Calculated volume per atom, elastic constant C33, elastic constant C13 and Young's modulus across crystals that contain sulfur

For 10 crystals that contain sulfur, we calculated volume per atom, elastic constant C33, elastic constant C13 and Young's modulus with rVV10 as implemented in the unnamed code, and the results are collected below.

```
crystal    structure  volume per atom (Å³)  C33 (GPa)  C13 (GPa)  Young's modulus (GPa)
GeS2        P4_2/nmc                22.738       32.1      16.73                   44.8
Zr2TeSe2S       P3m1                26.686       32.9      16.41                   35.1
CrCu2S4        P-42m                20.466       36.5      10.23                   40.9
In2Ge2S5       P-3m1                22.759       41.0      23.35                   48.7
InGe2SbS5       P3m1                22.684       44.1      26.82                   50.0
InGe2BiS5       P3m1                23.479       44.2      26.07                   41.0
WS2         P6_3/mmc                18.599       57.4      12.90                   96.3
W4TeS7          P3m1                19.471       57.5      13.40                   93.0
W4Te5S3         P3m1                23.211       57.9      14.53                   81.5
Ga2CoS4        P-3m1                19.681       62.3      18.30                   57.8
```

If you compare crystals two at a time, the one with the larger volume per atom mostly has the lower Young's modulus. Look at W4Te5S3 and CrCu2S4 to see that the rule is not strict: W4Te5S3 has a larger volume per atom (23.211 Å³ against 20.466 Å³), but a higher Young's modulus (81.5 GPa against 40.9 GPa).